Listed: mean nearest-neighbour distance and density of 9 crystals that contain phosphorus, computed with PBEsol in VASP 6.6.1. The mean atomic mass is given by the chemical formula alone and was not calculated.

| crystal | structure | mean nearest-neighbour distance (Å) | mean atomic mass (u) | density (g/cm³) |
|---|---|---|---|---|
| KZnP | P-6m2 | 2.7008 | 45.2 | 3.145 |
| Al2B2SbP3 | Cm | 2.1096 | 36.3 | 3.554 |
| Na2Ni3P2Cl2 | C2/c | 2.3983 | 39.4 | 3.787 |
| AlIn2P3 | P-3m1 | 2.6257 | 58.3 | 5.132 |
| In3P2N | Pm | 2.3187 | 70.1 | 5.388 |
| Zr4AsP7 | Pm | 2.5945 | 54.7 | 5.474 |
| In4SbP2N | R3m | 2.4319 | 82.1 | 5.512 |
| TaPO | C2/m | 2.0711 | 76.0 | 6.637 |
| In7P | P-6m2 | 3.1906 | 104.3 | 7.135 |

A higher mean atomic mass mostly goes with a higher density here. The trend is not followed by KZnP and Al2B2SbP3. The mean atomic mass of KZnP is higher (45.2 u, against 36.3 u for Al2B2SbP3), while the density of KZnP, at 3.145 g/cm³, is lower than the 3.554 g/cm³ of Al2B2SbP3. KZnP has the heavier atoms but is still less dense than Al2B2SbP3. Its atoms take up more room (23.8 Å³ against 17.0 Å³ per atom), and density is mean atomic mass over volume per atom. That explains the difference. The highest density is found for In7P (7.135 g/cm³), the lowest for KZnP (3.145 g/cm³). The 4 crystals that contain indium have a mean density of 5.792 g/cm³, the others a mean of 4.519 g/cm³.